Survey of shear modulus, maximum zone-centre phonon frequency without LO shift, minimum optical phonon frequency and mean nearest-neighbour distance in crystals of space group Pmm2

Listed below are 15 crystals of space group Pmm2 with their shear modulus, maximum zone-centre phonon frequency without LO shift, minimum optical phonon frequency and mean nearest-neighbour distance. All values were computed with EAM using LAMMPS 22 Jul 2025.

| crystal | shear modulus (GPa) | max. phonon at Γ, no LO shift (cm⁻¹) | min. optical phonon at Γ (cm⁻¹) | mean nearest-neighbour distance (Å) |
|---|---|---|---|---|
| Fe3CoNi7Pd | 60.5 | 300.9 | 96.08 | 2.502 |
| Fe2Co2Ni7Pt | 66.4 | 309.1 | 90.42 | 2.490 |
| CoCuAg2 | 33.8 | 212.8 | 83.69 | 2.679 |
| Cu4AuPd3 | 36.4 | 224.0 | 70.24 | 2.644 |
| Fe2CoPt | 42.0 | 269.6 | 70.70 | 2.554 |
| FeCo7 | 60.5 | 316.6 | 78.19 | 2.502 |
| Fe4Co3Ni | 39.3 | 296.4 | 74.69 | 2.511 |
| CoNi2Cu6Pt3 | 56.8 | 285.6 | 44.94 | 2.513 |
| Fe2Co3Ni2Pd | 51.3 | 295.0 | 124.31 | 2.510 |
| ZrCu6W | 36.3 | 283.6 | 61.81 | 2.539 |
| FeNi6Pt | 65.0 | 307.4 | 95.59 | 2.464 |
| FeCoPd | 50.4 | 265.5 | 68.43 | 2.554 |
| Co3Ni2Pt3 | 57.1 | 267.7 | 41.95 | 2.545 |
| Fe2Co2Ni3Pt | 56.9 | 299.9 | 110.85 | 2.505 |
| Fe3Ni4Pd4Pt | 54.5 | 281.9 | 75.23 | 2.546 |

At the two ends of the range in mean nearest-neighbour distance stand CoCuAg2, with 2.679 Å, and FeNi6Pt, with 2.464 Å. Where the mean nearest-neighbour distance is larger, the maximum zone-centre phonon frequency without LO shift is mostly lower. The trend does not hold for FeCo7 against FeNi6Pt. Although FeCo7 has a larger mean nearest-neighbour distance, 2.502 Å compared with 2.464 Å, its maximum zone-centre phonon frequency without LO shift of 316.6 cm⁻¹ is higher than the 307.4 cm⁻¹ of FeNi6Pt.